**Mean nearest-neighbour distance and density of states near the Fermi level computed for films with (001) faces**

Listed below are mean nearest-neighbour distance and density of states near the Fermi level for 7 films with (001) faces. None of the values is measured, since all come from r2SCAN calculations in VASP 6.6.1.

| crystal | crystal structure | film | mean nearest-neighbour distance (Å) | DOS within 0.2 eV of the Fermi level (states/eV per atom) |
|---|---|---|---|---|
| Zn2C(001) | P4_2/mnm | 8.2 Å | 1.9638 | 0.205 |
| TaC(001) | rock salt | 6.7 Å | 2.1614 | 0.305 |
| NbC(001) | rock salt | 11.1 Å | 2.1842 | 0.342 |
| TiRuO4(001) | P2_1/c | 7.3 Å | 1.8801 | 0.417 |
| BaPtGe(001) | P2_13 | 6.7 Å | 2.6141 | 0.524 |
| Ni2Cu3(001) | C2/m | 7.9 Å | 2.4150 | 1.004 |
| TaAg(001) | P4/nmm | 6.0 Å | 2.8288 | 1.782 |

- In most cases, a higher density of states near the Fermi level goes with a larger mean nearest-neighbour distance.
- A counterexample is found in TiRuO4(001) and TaC(001). With 0.417 states/eV per atom against 0.305 states/eV per atom, TiRuO4(001) has the higher density of states near the Fermi level. With 1.8801 Å against 2.1614 Å, its mean nearest-neighbour distance is still smaller than that of TaC(001).
- TaAg(001) shows the largest mean nearest-neighbour distance in the table, with 2.8288 Å. TiRuO4(001) lies at the other end, with 1.8801 Å.